## A table of density and band gap for crystals that contain titanium

In the table that follows, each of 9 crystals that contain titanium is listed with its density and band gap, as calculated in SIESTA 5.4.2 with PBE+U. We should add that calculations like these do not establish that all of the crystals can be made. Some of them exist only on paper.

| crystal | density (g/cm³) | band gap (eV) |
|---|---|---|
| Ti2Ge3SnO9 (P4/mmm) | 5.11 | 1.33 |
| Sr2HfTiO6 (P4/mmm) | 6.18 | 2.09 |
| BaTi2PbO6 (Pmm2) | 6.80 | 2.14 |
| CaTiO3 (cubic perovskite) | 3.78 | 2.21 |
| SrCaTi2O6 (Fm-3m) | 4.34 | 2.25 |
| Ba3Ti2SnO9 (Cmmm) | 6.17 | 2.28 |
| CaTiO3 (Amm2) | 3.77 | 2.31 |
| TiO2 (Pnma) | 2.49 | 3.01 |
| Ti2GeO6 (C222) | 2.48 | 3.72 |

- If we order the crystals by density, the band gap mostly decreases along the list, so a higher density tends to come with a smaller band gap.
- BaTi2PbO6 and Ti2Ge3SnO9 go against this tendency. BaTi2PbO6 has the higher density (6.80 g/cm³ against 5.11 g/cm³), yet its band gap is larger: 2.14 eV against 1.33 eV.
- Once more the tendency fails for Ba3Ti2SnO9 and CaTiO3 (cubic perovskite). Of the two, Ba3Ti2SnO9 shows the higher density, 6.17 g/cm³ against 3.78 g/cm³, but Ba3Ti2SnO9's band gap of 2.28 eV is larger than the value of 2.21 eV obtained for CaTiO3 (cubic perovskite).
- The band gap ranges from 1.33 eV for Ti2Ge3SnO9 up to 3.72 eV for Ti2GeO6.